The table lists the density of states near the Fermi level, surface energy and mean nearest-neighbour distance of 10 films with (11-20) faces, calculated with PBEsol in Quantum ESPRESSO.

```
crystal        crystal structure    film  DOS within 0.2 eV of the Fermi level (states/eV per atom)  surface energy (J/m²)  mean nearest-neighbour distance (Å)
Zr3Hf(11-20)               P-6m2   6.4 Å                                                       1.44                  1.891                                 2.96
Ti(11-20)                 P6/mmm   4.5 Å                                                       2.22                  2.132                                 2.63
NiRu2(11-20)               P-3m1   6.6 Å                                                       1.41                  2.915                                 2.47
NiSe(11-20)                  R3m  19.7 Å                                                       0.52                  0.708                                 2.33
Y2C(11-20)                  R-3m   7.1 Å                                                       0.92                  1.367                                 2.28
Nb2PC(11-20)            P6_3/mmc   4.9 Å                                                       0.53                  2.663                                 2.22
NiS(11-20)                   R3m  14.1 Å                                                       0.42                  0.807                                 2.19
NbN(11-20)               WC type   8.8 Å                                                       0.56                  3.223                                 2.14
ZrMoN2(11-20)              P-6m2   7.4 Å                                                       0.61                  2.337                                 2.10
Si2GeC(11-20)                R3m   8.5 Å                                                       0.20                  0.549                                 2.07
```

As a tendency, the density of states near the Fermi level is higher where the mean nearest-neighbour distance is larger. Compare NiSe(11-20) and ZrMoN2(11-20): NiSe(11-20) has the larger mean nearest-neighbour distance (2.33 Å, 2.10 Å), but the lower density of states near the Fermi level (0.52 states/eV per atom, 0.61 states/eV per atom). The largest mean nearest-neighbour distance belongs to Zr3Hf(11-20), at 2.96 Å, and the smallest mean nearest-neighbour distance to Si2GeC(11-20), at 2.07 Å.